## Values of mean nearest-neighbour distance and surface energy calculated for films with (0001) faces

Calculations with PET-OMAD-S, carried out in UPET, provided the mean nearest-neighbour distance and surface energy of the 15 films with (0001) faces given in the table.

<table>
<tr><th>crystal</th><th>crystal structure</th><th>film</th><th>mean nearest-neighbour distance (Å)</th><th>surface energy (J/m²)</th></tr>
<tr><td>Al3Cu2(0001)</td><td>P-3m1</td><td>15.2 Å</td><td>2.47</td><td>1.180</td></tr>
<tr><td>NbSi2(0001)</td><td>P6_222</td><td>10.9 Å</td><td>2.55</td><td>2.131</td></tr>
<tr><td>Li3Ga2(0001)</td><td>R-3m</td><td>13.8 Å</td><td>2.60</td><td>1.773</td></tr>
<tr><td>ZnPd3(0001)</td><td>P6_3/mmc</td><td>4.5 Å</td><td>2.63</td><td>1.483</td></tr>
<tr><td>Ga3Pt2(0001)</td><td>P-3m1</td><td>10.5 Å</td><td>2.56</td><td>1.115</td></tr>
<tr><td>GeO2(0001)</td><td>P3_221</td><td>7.7 Å</td><td>1.76</td><td>0.865</td></tr>
<tr><td>Li5Sn2(0001)</td><td>R-3m</td><td>6.6 Å</td><td>2.72</td><td>0.665</td></tr>
<tr><td>Pd(0001)</td><td>hcp</td><td>18.5 Å</td><td>2.72</td><td>1.452</td></tr>
<tr><td>In2S3(0001)</td><td>R-3c</td><td>8.9 Å</td><td>2.57</td><td>0.090</td></tr>
<tr><td>Pb(0001)</td><td>hcp</td><td>14.6 Å</td><td>3.41</td><td>0.318</td></tr>
<tr><td>AlP(0001)</td><td>R-3m</td><td>19.7 Å</td><td>2.33</td><td>1.201</td></tr>
<tr><td>Sc(0001)</td><td>hcp</td><td>7.6 Å</td><td>3.09</td><td>1.172</td></tr>
<tr><td>Sn3N4(0001)</td><td>P6_3/m</td><td>3.4 Å</td><td>2.02</td><td>0.893</td></tr>
<tr><td>NbMo2(0001)</td><td>CdI2 type</td><td>8.4 Å</td><td>2.60</td><td>3.255</td></tr>
<tr><td>K(0001)</td><td>hcp</td><td>3.9 Å</td><td>4.65</td><td>0.092</td></tr>
</table>

The surface energy ranges from 0.090 J/m² for In2S3(0001) to 3.255 J/m² for NbMo2(0001). The surface energy does not follow the mean nearest-neighbour distance in any clear way for these crystals. Although the mean nearest-neighbour distances of In2S3(0001) and NbMo2(0001) are almost equal, at 2.57 Å and 2.60 Å, their surface energies are clearly different, at 0.090 J/m² and 3.255 J/m².